For 21 crystals that contain oxygen, the band gaps were calculated with HSEsol using the unnamed code, and the results are collected in the table below. The calculations were performed on crystal structures that had first been relaxed with PBEsol. Unlike the other columns, the mean atomic mass is not calculated but is determined by the formula alone.

| crystal | mean atomic mass (u) | band gap (eV) |
|---|---|---|
| TiO2 (Pbcn) | 26.6 | 4.172 |
| SiGeN2O (P2_1) | 28.9 | 5.336 |
| ZnO (rock salt) | 40.7 | 2.625 |
| NbO2 (rutile) | 41.6 | 0.000 |
| RuO2 (rutile) | 44.4 | 0.000 |
| RuO2 (Pa-3) | 44.4 | 0.000 |
| Sr2VSbO6 (Amm2) | 44.4 | 0.000 |
| Ag2CO3 (P2_1/m) | 46.0 | 1.817 |
| LaScO3 (P3m1) | 46.4 | 5.108 |
| LaAl2BiO6 (P4/nbm) | 49.8 | 4.078 |
| LaNb2InO7 (I-4m2) | 50.1 | 0.887 |
| SnO2 (rutile) | 50.2 | 2.643 |
| BaCaSn2O6 (P4/mmm) | 51.1 | 2.860 |
| Zr2HfSnS2O6 (Fmm2) | 53.3 | 3.056 |
| BaRuO3 (cubic perovskite) | 57.3 | 0.000 |
| PrO2 (fluorite) | 57.6 | 0.000 |
| ScAlBi2O6 (P4/mmm) | 58.6 | 1.939 |
| HfWO5 (I4mm) | 63.2 | 2.886 |
| RbYSeO (Pmm2) | 67.3 | 1.589 |
| Ba2SrHf3O9 (Pmm2) | 69.4 | 5.139 |
| WO2 (rutile) | 71.9 | 0.000 |

The mean atomic mass does not appear to follow the band gap in any consistent way across this set of crystals. The 3 crystals that contain ruthenium have a mean band gap of 0.000 eV, against 2.452 eV for the remaining crystals. A similar band gap, 5.108 eV for LaScO3 and 5.139 eV for Ba2SrHf3O9, does not imply a similar mean atomic mass: the values are 46.4 u and 69.4 u.